**Longitudinal speed of sound, density, Poisson's ratio and Young's modulus of crystals that contain titanium**

Using UPET with PET-OMat-S, we calculated the longitudinal speed of sound, density, Poisson's ratio and Young's modulus for 12 crystals that contain titanium. The table shows what came out.

| crystal | longitudinal speed of sound (km/s) | density (g/cm³) | Poisson's ratio | Young's modulus (GPa) |
|---|---|---|---|---|
| TiVW (Imma) | 4.8 | 9.713 | 0.3851 | 117 |
| Hf2TiNbSi4 (Pmmm) | 5.0 | 7.647 | 0.3429 | 125 |
| TiIrSi2 (Pmc2_1) | 5.3 | 8.561 | 0.3603 | 145 |
| Ti3Cu (Pm-3n) | 6.0 | 5.531 | 0.2727 | 156 |
| Ti3Pt3Si2Ge (P-62m) | 5.0 | 10.248 | 0.3378 | 168 |
| TiTaO4 (Pnc2) | 6.5 | 7.127 | 0.3334 | 202 |
| ZrTiSi2 (Pmn2_1) | 7.2 | 4.950 | 0.2405 | 218 |
| TiNbSi4 (Amm2) | 7.4 | 4.758 | 0.2446 | 220 |
| TiFe2Mo (P4/mmm) | 6.2 | 8.236 | 0.3073 | 227 |
| TiNb2CrN4 (P2/m) | 7.5 | 7.023 | 0.3303 | 264 |
| Ti2CrN3 (Immm) | 8.6 | 5.634 | 0.2682 | 335 |
| ZrHfTiN3 (I4mm) | 7.0 | 8.818 | 0.2659 | 349 |

Crystals with a higher longitudinal speed of sound mostly have a higher Young's modulus as well. ZrTiSi2 and TiFe2Mo go against this. Although ZrTiSi2 has the higher longitudinal speed of sound of the two, 7.2 km/s against 6.2 km/s, its Young's modulus is lower, 218 GPa against 227 GPa. TiNbSi4 and ZrHfTiN3 are another exception: TiNbSi4 has the higher longitudinal speed of sound (7.4 km/s against 7.0 km/s), yet its Young's modulus is lower, at 220 GPa compared with 349 GPa.